For 10 crystals of two elements we calculated the volume per atom and density with PBE in VASP, and the table collects the results. The mean atomic mass is not a calculated result. It follows directly from the formula. Volumes calculated with PBE tend to be slightly larger than measured, so the densities are slightly too low.

| crystal | volume per atom (Å³) | mean atomic mass (u) | density (g/cm³) |
|---|---|---|---|
| AlH5 (Amm2) | 8.6 | 5.3 | 1.0 |
| SnH5 (P4/mmm) | 9.2 | 20.6 | 3.7 |
| KC (rock salt) | 26.9 | 25.6 | 1.6 |
| Mn2Cl3 (P-3m1) | 22.5 | 43.2 | 3.2 |
| Ni3Cu (P-6m2) | 11.1 | 59.9 | 8.9 |
| ErBe (CsCl type) | 19.2 | 88.1 | 7.6 |
| InSe (R-3m) | 27.0 | 96.9 | 6.0 |
| Ho4S (P-3m1) | 28.1 | 138.4 | 8.2 |
| Hg2P (antifluorite) | 24.3 | 144.1 | 9.8 |
| Ta4In (I4/m) | 19.1 | 167.7 | 14.6 |

Of all the crystals here, Ta4In has the highest density, at 14.6 g/cm³, and AlH5 has the lowest, at 1.0 g/cm³. Roughly speaking, the crystals that have the higher density are also the ones with the higher mean atomic mass, though there are exceptions.

Not every pair fits. For Ni3Cu the density is 8.9 g/cm³ and for InSe it is 6.0 g/cm³, so Ni3Cu is ahead there. Its mean atomic mass, however, is lower: 59.9 u for Ni3Cu, 96.9 u for InSe. Why is InSe less dense than Ni3Cu when its atoms are heavier? They take up more room (27.0 Å³ per atom against 11.1 Å³), and density is mean atomic mass over volume per atom. That fully accounts for it.